**Crystals of space group P2/m: net spin moment per atom and volume per atom**

Using the unnamed code at the PBEsol level, we obtain the net spin moment per atom and volume per atom for 19 crystals of space group P2/m. The table below summarizes them.

| crystal | net moment per atom (μB) | volume per atom (Å³) |
|---|---|---|
| Mn4Fe3Pd3Pt2 | 1.930 | 13.5 |
| MnFe2Co2Ni7 | 1.288 | 10.6 |
| Co2Cu | 1.084 | 10.7 |
| VCuI2F | 0.000 | 22.4 |
| VCuCl2F | 0.000 | 16.8 |
| Co3Ni4Pd | 1.008 | 11.0 |
| LiVI2F | 0.000 | 23.4 |
| Fe3Ni4Pd3Pt2 | 1.161 | 12.7 |
| Fe5CoNi4 | 1.625 | 10.7 |
| Fe5Co2Ni3 | 1.730 | 10.8 |
| TiNb5Co8Ag2 | 0.268 | 13.5 |
| Fe3Cu4Pd3Pt2 | 0.944 | 13.0 |
| Co3Ni2Cu3 | 0.739 | 10.7 |
| Co3Cu5 | 0.579 | 11.0 |
| Fe3Co2Ni7 | 1.300 | 10.6 |
| Lu2Fe3Ru3Si4 | 0.344 | 14.4 |
| VNiI2F | 0.000 | 21.1 |
| CrMoSi2S2 | 0.157 | 16.2 |
| NbVAs2Cl2 | 0.000 | 19.0 |

Consider Fe5Co2Ni3 and Co3Ni2Cu3. Their volume per atom nearly coincides at 10.8 Å³ and 10.7 Å³, while the net spin moment per atom takes the distinct values 1.730 μB and 0.739 μB. On the whole, the net spin moment per atom falls as the volume per atom rises, although the trend admits exceptions.

Compare Mn4Fe3Pd3Pt2 with Co3Ni2Cu3. The volume per atom of Mn4Fe3Pd3Pt2 is larger (13.5 Å³ against 10.7 Å³), while its net spin moment per atom is larger (1.930 μB against 0.739 μB). If we separate the 3 crystals that contain iodine from the rest, their mean volume per atom is 22.3 Å³, against 12.8 Å³ for the remainder.

Whether every crystal considered here can be made lies beyond what such calculations show. A few exist only on paper.